The table below lists the elastic constant C33 and bulk modulus of 12 crystals that contain tungsten, which I calculated with PET-OMat-S in UPET 0.3.1. Keep in mind that some of these crystals exist only on paper, and calculations like these do not show which of them can be made.

<table>
<tr><th>crystal</th><th>C33 (GPa)</th><th>bulk modulus (GPa)</th></tr>
<tr><td>VW2N3 (P-6m2)</td><td>666</td><td>337.5</td></tr>
<tr><td>Ir3Ru3W2 (P-6m2)</td><td>616</td><td>313.4</td></tr>
<tr><td>TaWMoP3 (P3m1)</td><td>490</td><td>212.3</td></tr>
<tr><td>WSiGe (P4/nmm)</td><td>346</td><td>176.8</td></tr>
<tr><td>TiAlWC (P6_3mc)</td><td>331</td><td>173.0</td></tr>
<tr><td>Nb5Cr4W (P4/mmm)</td><td>327</td><td>204.1</td></tr>
<tr><td>NiWP2 (P-3m1)</td><td>308</td><td>185.2</td></tr>
<tr><td>AlRu3W3Si2 (P-62m)</td><td>292</td><td>236.3</td></tr>
<tr><td>TiNi2W (P4/mmm)</td><td>281</td><td>191.2</td></tr>
<tr><td>ZrAl2W3C2 (P3m1)</td><td>277</td><td>178.7</td></tr>
<tr><td>NbCrW2As2 (P4mm)</td><td>252</td><td>156.5</td></tr>
<tr><td>Ca2WMoO8 (I-4)</td><td>113</td><td>73.6</td></tr>
</table>

At one end of the range in elastic constant C33 stands VW2N3 with 666 GPa, at the other Ca2WMoO8 with 113 GPa. On the whole, crystals with a higher bulk modulus also have a higher elastic constant C33, though the rule is not strict. Not every pair fits. For AlRu3W3Si2 and WSiGe the bulk modulus is 236.3 GPa and 176.8 GPa, the elastic constant C33 292 GPa and 346 GPa, so AlRu3W3Si2 has the lower elastic constant C33 in spite of its higher bulk modulus. Likewise, TiNi2W has a higher bulk modulus than TiAlWC, at 191.2 GPa compared with 173.0 GPa, while its elastic constant C33, 281 GPa, is lower than that of TiAlWC, which is 331 GPa.